On the Fermi velocity, density and lattice parameter a of crystals of the CdI2 type

Below are the Fermi velocity, density and lattice parameter a of 6 crystals of the CdI2 type. All values were calculated with rVV10 in VASP.

```
crystal  mean Fermi velocity (×10⁵ m/s)  density (g/cm³)   a (Å)
RhTe2                               5.6            7.714  3.9974
CrTe2                               5.1            6.346  3.8775
ZrTe2                               4.0            6.077  4.0229
HfTe2                               3.9            7.607  4.0193
TiTe2                               3.7            5.973  3.8305
TiCl2                               2.8            3.313  3.3273
```

The Fermi velocity ranged from 2.8 ×10⁵ m/s for TiCl2 to 5.6 ×10⁵ m/s for RhTe2. On the whole, the density rose with the Fermi velocity, though not in every case. A counterexample was CrTe2 compared with HfTe2. Its Fermi velocity of 5.1 ×10⁵ m/s exceeded the 3.9 ×10⁵ m/s of HfTe2, but its density of 6.346 g/cm³ was lower than the 7.607 g/cm³ of HfTe2. The series TiTe2 3.7 ×10⁵ m/s, ZrTe2 4.0 ×10⁵ m/s, HfTe2 3.9 ×10⁵ m/s differed in one element only, taken down a group, but the Fermi velocity showed no steady trend.